Computed defect formation energy, maximum shift of a host atom, gap between filled and empty levels and outward shift of the neighbours: point defects in crystals that contain silicon

For 13 point defects in crystals that contain silicon, defect formation energy, maximum shift of a host atom, gap between filled and empty levels and outward shift of the neighbours were calculated with r2SCAN in VASP 6.6.1 and are tabulated below.

| crystal | crystal structure | defect | defect formation energy (eV) | max. shift of a host atom (Å) | gap between filled and empty levels (eV) | mean outward shift of neighbours (Å) |
|---|---|---|---|---|---|---|
| SiO2 | I-42d | O vacancy, cell of 23 atoms | 5.5 | 0.7 | 6.038 | −0.316 |
| Si2GeN4 | P2_1/m | Ge-on-Si antisite (site 1 of 2), cell of 28 atoms | 2.7 | 0.1 | 4.216 | 0.075 |
| Mg4SiGeO8 | P3m1 | O vacancy (site 4 of 4), cell of 27 atoms | 4.6 | 0.3 | 3.429 | −0.261 |
| ZrSi3O8 | Cmmm | O vacancy (next to 3 Si), cell of 23 atoms | 6.5 | 0.2 | 1.518 | 0.025 |
| Si3Ge3N8 | P-6 | N-on-Ge antisite, cell of 28 atoms | 7.8 | 0.3 | 0.794 | −0.185 |
| Si4Ge3 | Cm | Si-on-Ge antisite (site 1 of 6), cell of 28 atoms | 0.0 | 0.0 | 0.741 | −0.036 |
| Si6Ge | R3m | Si-on-Ge antisite (site 2 of 2), cell of 42 atoms | 0.0 | 0.0 | 0.732 | −0.034 |
| Si5Ge | Cm | Ge-on-Si antisite (site 5 of 10), cell of 36 atoms | 0.2 | 0.0 | 0.608 | 0.033 |
| Si3Ge3Sn2 | Pm | Ge-on-Si antisite (next to 1 Ge and 3 Sn), cell of 32 atoms | −0.1 | 0.0 | 0.048 | 0.033 |
| SiGe3 | P2_1/m | Ge vacancy (site 3 of 3), cell of 31 atoms | 2.7 | 0.3 | 0.000 | −0.320 |
| Si13Ge3 | R3m | Ge vacancy (site 3 of 3), cell of 31 atoms | 3.3 | 0.4 | 0.000 | −0.080 |
| Si5Ge3Sn2 | Cm | Si vacancy (site 1 of 5), cell of 29 atoms | 2.6 | 1.9 | 0.000 | −0.438 |
| Si5Ge4Sn3 | P3m1 | Si-on-Ge antisite (site 2 of 4), cell of 36 atoms | 0.1 | 0.0 | 0.000 | −0.042 |

Broadly, a crystal with a higher defect formation energy also has a larger maximum shift of a host atom. This does not hold for the O vacancy in ZrSi3O8 and the Si vacancy in Si5Ge3Sn2. Although the O vacancy in ZrSi3O8 has the higher defect formation energy (6.5 eV against 2.6 eV), its maximum shift of a host atom of 0.2 Å is smaller than the 1.9 Å of the Si vacancy in Si5Ge3Sn2. With 7.8 eV, the N-on-Ge antisite in Si3Ge3N8 tops the table in defect formation energy. At the bottom is the Ge-on-Si antisite in Si3Ge3Sn2, with −0.1 eV. Averaged over the 3 crystals that contain oxygen, the defect formation energy is 5.5 eV. For the rest it is 1.9 eV. These defects carry no charge, and their energies assume atoms exchanged with the pure elements.